Calculations with PBE+D3(BJ) in CP2K 2026.2 gave the lattice parameter a and minimum direct gap of 13 crystals of space group P4/nmm. The table shows the results. Unlike the other columns, the mean atomic mass is not computed. It is fixed by the formula.

| crystal | a (Å) | minimum direct gap (eV) | mean atomic mass (u) |
|---|---|---|---|
| LaBiS2O | 4.042 | 0.882 | 85.60 |
| ZnSe | 4.077 | 1.622 | 72.18 |
| SrClF | 4.152 | 6.061 | 47.36 |
| LuBiS2O | 3.860 | 0.934 | 92.81 |
| LaIO | 4.158 | 3.676 | 93.94 |
| BaICl | 5.005 | 4.004 | 99.89 |
| ZnPbO2 | 4.039 | 0.978 | 76.14 |
| BaClF | 4.401 | 5.404 | 63.93 |
| PbBrF | 4.226 | 2.597 | 102.03 |
| NaMgAs | 4.351 | 1.103 | 40.74 |
| LaCuSO | 3.978 | 1.818 | 62.63 |
| BaHI | 4.711 | 3.186 | 88.41 |
| CuBr | 3.811 | 0.937 | 71.72 |

- In most cases, a larger lattice parameter a comes with a larger minimum direct gap.
- An exception is BaHI. Its lattice parameter a of 4.711 Å is larger than the 4.152 Å of SrClF. Its minimum direct gap of 3.186 eV is smaller than the 6.061 eV of SrClF.
- The smallest minimum direct gap belongs to LaBiS2O (0.882 eV). The largest belongs to SrClF (6.061 eV).
- We can split the table in two. The 3 crystals that contain chlorine average 5.156 eV in minimum direct gap. The others average 1.773 eV.

Whether every crystal here can be made is not shown by these calculations. Some have only been described on paper.